This table contains 13 crystals that contain barium. Their phonon-limited resistivity at 300 K, density of states near the Fermi level and electron–phonon coupling constant were computed with PBEsol in the unnamed plane-wave code. Some of these crystals exist only on paper, and calculations of this kind do not reveal whether all of them can be made.

```
crystal,structure,resistivity from phonons at 300 K (μΩ cm),DOS within 0.2 eV of the Fermi level (states/eV per atom),electron–phonon coupling λ
BaScO3,cubic perovskite,47.79,1.077,0.370
BaCd,CsCl type,23.06,0.707,0.429
BaAu5,P6/mmm,22.55,0.426,0.461
BaZnSi,P6_3/mmc,68.82,0.344,0.302
Ba2HfTaO6,Fm-3m,15.46,0.193,0.202
Ba2ZrTaO6,Fm-3m,15.01,0.190,0.198
BaNaTa2O6,P4/mmm,12.53,0.166,0.183
BaCuSn3,I4mm,17.07,0.270,0.306
BaMgIn3,I-4m2,31.48,0.326,0.437
BaMgGa3,I-4m2,31.46,0.356,0.444
BaAu2,P6/mmm,19.03,0.338,0.308
BaAl4,I4/mmm,23.91,0.268,0.302
BaMg4,I4/mmm,25.26,0.843,0.531
```

With 68.82 μΩ cm, the phonon-limited resistivity at 300 K of BaZnSi is the highest in the table. That of BaNaTa2O6, 12.53 μΩ cm, is the lowest. In most cases, the density of states near the Fermi level is higher where the phonon-limited resistivity at 300 K is higher. The tendency is not followed by BaZnSi and BaMg4. Although the phonon-limited resistivity at 300 K of BaZnSi is higher (68.82 μΩ cm against 25.26 μΩ cm), its density of states near the Fermi level is lower than that of BaMg4 (0.344 states/eV per atom against 0.843 states/eV per atom). The mean phonon-limited resistivity at 300 K is 14.33 μΩ cm among the 3 crystals that contain tantalum and 31.04 μΩ cm among the others.